**Results for crystals of space group Pmm2: mean nearest-neighbour distance, density and minimum direct gap**

The table lists the mean nearest-neighbour distance, density and minimum direct gap of 7 crystals of space group Pmm2, calculated with r2SCAN in VASP.

```json
[
  {"crystal": "KScTeS", "mean nearest-neighbour distance (Å)": 2.71, "density (g/cm³)": 2.7, "minimum direct gap (eV)": 1.87},
  {"crystal": "AlGa3Sb3P", "mean nearest-neighbour distance (Å)": 2.56, "density (g/cm³)": 4.9, "minimum direct gap (eV)": 0.51},
  {"crystal": "AlIn5As4P2", "mean nearest-neighbour distance (Å)": 2.54, "density (g/cm³)": 5.0, "minimum direct gap (eV)": 0.68},
  {"crystal": "Ba2ScTaO6", "mean nearest-neighbour distance (Å)": 2.16, "density (g/cm³)": 7.0, "minimum direct gap (eV)": 1.88},
  {"crystal": "KHf2BiO6", "mean nearest-neighbour distance (Å)": 2.14, "density (g/cm³)": 8.3, "minimum direct gap (eV)": 3.87},
  {"crystal": "BaSrTi2O6", "mean nearest-neighbour distance (Å)": 2.08, "density (g/cm³)": 5.6, "minimum direct gap (eV)": 2.53},
  {"crystal": "LiHf2AlO6", "mean nearest-neighbour distance (Å)": 1.96, "density (g/cm³)": 6.5, "minimum direct gap (eV)": 3.16}
]
```

The highest density belongs to KHf2BiO6 and the lowest density to KScTeS. A larger minimum direct gap mostly goes with a higher density. KScTeS has a larger minimum direct gap than AlGa3Sb3P, 1.87 eV against 0.51 eV, but a lower density, 2.7 g/cm³ against 4.9 g/cm³. This runs against the trend. KScTeS and Ba2ScTaO6 have nearly the same minimum direct gap (1.87 eV and 1.88 eV) but clearly different densities (2.7 g/cm³ and 7.0 g/cm³).